The surface energy and mean nearest-neighbour distance of films with (100) faces

The table below listed the surface energy and mean nearest-neighbour distance of 8 films with (100) faces, all calculated with PET-OMat-S in UPET.

```
crystal          crystal structure    film  surface energy (J/m²)  mean nearest-neighbour distance (Å)
Cd2SnTe3(100)               I4/mmm   6.6 Å                    0.3                                 3.01
Sn4PbSe5(100)               I4/mmm   4.2 Å                    0.1                                 2.80
AlCu3(100)                    Pmmn   6.3 Å                    1.4                                 2.58
TiNi(100)                     Cmcm   8.4 Å                    2.0                                 2.49
ScTaRu2Si2(100)             Pmn2_1   6.0 Å                    2.3                                 2.48
Ni5Ag2(100)                   C2/m  10.2 Å                    1.6                                 2.45
Sc5InN6(100)                  C2/m   9.5 Å                    2.5                                 2.14
YB4(100)                    P4/mbm   3.5 Å                    1.9                                 1.82
```

On the whole, the mean nearest-neighbour distance was smaller where the surface energy was higher. One exception was TiNi(100). Its surface energy of 2.0 J/m² was higher than the 1.6 J/m² of Ni5Ag2(100), but its mean nearest-neighbour distance of 2.49 Å was larger than the 2.45 Å of Ni5Ag2(100). Reading down the column, we found the highest surface energy for Sc5InN6(100) (2.5 J/m²) and the lowest surface energy for Sn4PbSe5(100) (0.1 J/m²).